Calculations with PBE in VASP were carried out for 18 crystals that contain lutetium. The resulting maximum atomic spin moment, formation energy and volume per atom are summarized in the table. The mean atomic mass is not a result of the calculations but follows directly from the chemical formula.

| crystal | structure | mean atomic mass (u) | max. spin moment of an atom (μB) | formation energy (eV/atom) | volume per atom (Å³) |
|---|---|---|---|---|---|
| Lu12Cr2Sn3 | I4/mmm | 150.57 | 0.0 | -0.233 | 25.9 |
| Lu12In3Ni2 | I4/mmm | 150.68 | 0.0 | -0.318 | 25.6 |
| Lu2MnIn8 | P4/mmm | 120.31 | 3.2 | -0.197 | 23.9 |
| LiLu4Co | F-43m | 127.63 | 0.0 | -0.122 | 23.8 |
| LuMnGe | Pnma | 100.85 | 3.1 | -0.530 | 18.3 |
| Lu2AlCo2 | Fdd2 | 98.96 | 0.0 | -0.398 | 17.7 |
| LuV4Al8 | I4/mmm | 45.74 | 0.0 | -0.252 | 16.5 |
| Lu4Mn5Fe3 | P6_3/mmc | 95.18 | 1.8 | -0.057 | 15.2 |
| Lu2Cr12As7 | Pm | 71.35 | 2.8 | -0.251 | 15.0 |
| Lu3Ni6Si2 | Im-3m | 84.84 | 0.0 | -0.705 | 14.7 |
| Lu4Ga4Co7Ni3 | R-3m | 87.08 | 1.4 | -0.420 | 14.6 |
| LuMn4P12 | Im-3 | 45.08 | 1.3 | -0.455 | 14.5 |
| Lu2V17C3 | R-3m | 56.91 | 0.0 | -0.105 | 14.1 |
| Lu5Fe2B2C5 | Cmmm | 76.30 | 1.0 | -0.216 | 13.3 |
| Lu4Ni2C5 | Pmm2 | 79.76 | 0.0 | -0.422 | 13.2 |
| CsLuMn2O6 | P-6m2 | 51.38 | 2.7 | -1.714 | 13.1 |
| Lu2Co17B3 | R-3m | 62.92 | 1.7 | -0.087 | 11.7 |
| LuFeB3C | Pbam | 45.88 | 0.0 | -0.475 | 8.8 |

Values of the formation energy range from -1.714 eV/atom for CsLuMn2O6 to -0.057 eV/atom for Lu4Mn5Fe3. The formation energy and the mean atomic mass do not appear to be related in any systematic way here.